For 10 crystals of three elements, we calculated the mean nearest-neighbour distance and band gap with revTPSS, using VASP 6.6.1, and gathered the results in the table.

| crystal | structure | mean nearest-neighbour distance (Å) | band gap (eV) |
|---|---|---|---|
| ZrHfO4 | P-4m2 | 2.076 | 4.35 |
| NaLaS2 | R-3m | 2.920 | 2.59 |
| ZrCdN2 | R-3m | 2.294 | 1.70 |
| Al2SbP | P-4m2 | 2.478 | 0.64 |
| LiAgSe | P4/nmm | 2.564 | 0.64 |
| Cs2SnI6 | Fm-3m | 3.171 | 0.42 |
| LiAlSi | half-Heusler | 2.557 | 0.00 |
| Sc3InB | Pm-3m | 2.524 | 0.00 |
| GaNi6Si | P4/mmm | 2.439 | 0.00 |
| AlInBi2 | R3m | 2.802 | 0.00 |

In this set, the mean nearest-neighbour distance does not follow the band gap in any obvious way. Cs2SnI6 has the largest mean nearest-neighbour distance in the table, at 3.171 Å, and ZrHfO4 the smallest, at 2.076 Å.